# Density of states near the Fermi level, mean nearest-neighbour distance and surface energy of films with (001) faces

The values in the table are computed ones: the density of states near the Fermi level, mean nearest-neighbour distance and surface energy of 11 films with (001) faces, from r2SCAN+SOC runs in the unnamed plane-wave code.

| crystal | crystal structure | film | DOS within 0.2 eV of the Fermi level (states/eV per atom) | mean nearest-neighbour distance (Å) | surface energy (J/m²) |
|---|---|---|---|---|---|
| ThB12(001) | Fm-3m | 7.6 Å | 0.376 | 1.7628 | 3.66 |
| Nb2W(001) | I4/mmm | 19.4 Å | 0.968 | 2.7675 | 2.61 |
| Nb(001) | bcc | 11.4 Å | 1.125 | 2.7914 | 2.49 |
| Pt(001) | fcc | 3.9 Å | 1.556 | 2.7090 | 2.08 |
| HfC(001) | rock salt | 13.9 Å | 0.113 | 2.2728 | 1.87 |
| Pd(001) | fcc | 11.6 Å | 1.965 | 2.7512 | 1.75 |
| ZrN(001) | rock salt | 18.2 Å | 0.311 | 2.2566 | 1.55 |
| CaRu4Sn6(001) | I-42m | 14.7 Å | 0.695 | 2.6707 | 1.47 |
| Hf2TiCN2(001) | I4/mmm | 6.9 Å | 0.291 | 2.1742 | 1.21 |
| Cu3Sn(001) | Pmmn | 9.6 Å | 0.360 | 2.5711 | 0.87 |
| InTe(001) | rock salt | 12.6 Å | 0.399 | 3.0406 | 0.22 |

Crystals with a higher density of states near the Fermi level tend to have a larger mean nearest-neighbour distance as well, though this is not a strict rule. Compare Pt(001) with InTe(001). Although Pt(001) has a higher density of states near the Fermi level (1.556 states/eV per atom versus 0.399 states/eV per atom), its mean nearest-neighbour distance is smaller (2.7090 Å versus 3.0406 Å). Likewise, ThB12(001) has a higher density of states near the Fermi level than HfC(001) (0.376 states/eV per atom and 0.113 states/eV per atom), whereas its mean nearest-neighbour distance, 1.7628 Å, is smaller than the 2.2728 Å of HfC(001).